The following table collects minimum direct gap and effective electron mass for 11 crystals of three elements. These are calculated values, obtained with MS2 using GPAW 26.7.0. Before these calculations, the structures had been relaxed with another method, r2SCAN. Unlike the other columns, the mean atomic mass does not come from the calculations but from the formula of each crystal.

| crystal | mean atomic mass (u) | minimum direct gap (eV) | electron mass (mₑ) |
|---|---|---|---|
| K5CuSe3 (P-62m) | 55.1 | 0.8 | 0.290 |
| LiInSe2 (I4_1/amd) | 69.9 | 1.4 | 0.459 |
| GaBP2 (P3m1) | 35.6 | 1.6 | 0.312 |
| SrSnO3 (cubic perovskite) | 50.9 | 2.6 | 0.205 |
| LiInO2 (I4_1/amd) | 38.4 | 2.8 | 0.289 |
| ScInO3 (R32) | 41.6 | 3.4 | 0.346 |
| Al5GaN6 (P4/mmm) | 24.1 | 3.6 | 0.514 |
| CaZrO3 (cubic perovskite) | 35.9 | 4.1 | 0.524 |
| RbClO3 (R3m) | 33.8 | 5.8 | 1.163 |
| SiCO4 (P321) | 17.3 | 6.6 | 0.600 |
| BPO4 (I-4) | 17.6 | 8.3 | 0.555 |

There is a tendency in the table for the mean atomic mass to be lower where the minimum direct gap is larger. The tendency is not without exceptions. Compare ScInO3 with GaBP2: the minimum direct gap of ScInO3, 3.4 eV, is larger than the 1.6 eV of GaBP2, and yet the mean atomic mass of ScInO3, 41.6 u, is higher than that of GaBP2, 35.6 u. The minimum direct gap of BPO4, 8.3 eV, is the largest in the table, while that of K5CuSe3, 0.8 eV, is the smallest.